# Crystals of the NiAs type compared by lattice parameter a, Fermi velocity and density of states near the Fermi level

I ran LDA calculations in CP2K for 13 crystals of the NiAs type, and the table collects the resulting lattice parameter a, Fermi velocity and density of states near the Fermi level. I include the mean atomic mass for reference. It depends only on the formula.

| crystal | a (Å) | mean Fermi velocity (×10⁵ m/s) | mean atomic mass (u) | DOS within 0.2 eV of the Fermi level (states/eV per atom) |
|---|---|---|---|---|
| CuTe | 4.1733 | 7.872 | 96 | 0.456 |
| GaAs | 3.6876 | 8.555 | 72 | 0.410 |
| TiS | 3.1887 | 2.847 | 40 | 0.584 |
| CoSb | 3.8183 | 4.924 | 90 | 0.647 |
| HgSe | 3.9427 | 5.709 | 140 | 0.313 |
| CoBi | 3.9765 | 3.992 | 134 | 0.858 |
| AlAs | 3.7202 | 7.032 | 51 | 0.186 |
| TiN | 2.9176 | 4.148 | 31 | 0.430 |
| TiSe | 3.3454 | 2.439 | 63 | 0.590 |
| CoAs | 3.4931 | 4.787 | 67 | 0.612 |
| VAs | 3.1945 | 2.221 | 63 | 0.660 |
| CoSi | 3.3171 | 5.438 | 44 | 0.479 |
| GaSe | 3.7277 | 9.115 | 74 | 0.269 |

If I sort the table by lattice parameter a, CuTe comes out on top at 4.1733 Å and TiN at the bottom at 2.9176 Å. Crystals with a higher mean atomic mass mostly turn out to have a larger lattice parameter a as well. The rule does not hold for HgSe compared with CuTe. Its mean atomic mass is higher (140 u versus 96 u), but its lattice parameter a is smaller (3.9427 Å versus 4.1733 Å). Likewise, CoAs has a higher mean atomic mass than AlAs (67 u and 51 u), while the lattice parameter a of CoAs, 3.4931 Å, is smaller than the 3.7202 Å of AlAs. The 3 crystals that contain titanium have a mean lattice parameter a of 3.1506 Å, the others one of 3.7051 Å.